This table gives computed formation energy, shear modulus and longitudinal speed of sound for 7 crystals that contain antimony. The calculations used AM05 as implemented in VASP 6.6.1.

```
crystal           formation energy (eV/atom)  shear modulus (GPa)  longitudinal speed of sound (km/s)
B4Sb3As (P-43m)                       0.3128                   94                                 6.3
KAg2Sb (Heusler)                      0.0680                   10                                 2.9
KLi2Sb (Heusler)                     -0.4714                   15                                 3.8
Al3SbAs2 (I-4m2)                     -0.2646                   35                                 5.3
In4Sb3P (P-43m)                      -0.0916                   23                                 3.7
In3Sb2P (Imm2)                       -0.1068                   24                                 3.8
B4SbAs3 (P-43m)                       0.1218                  114                                 7.1
```

B4SbAs3 has the highest shear modulus in the table, at 114 GPa. KAg2Sb has the lowest, at 10 GPa. Crystals with a higher shear modulus tend to have a higher longitudinal speed of sound. The trend is not strict. An exception appears for In4Sb3P and KLi2Sb. Their shear moduli are 23 GPa and 15 GPa, so the shear modulus of In4Sb3P is higher. Their longitudinal speeds of sound are 3.7 km/s and 3.8 km/s, so the longitudinal speed of sound of In4Sb3P is lower. The 3 crystals that contain arsenic have a mean shear modulus of 81 GPa. The remaining crystals average 18 GPa.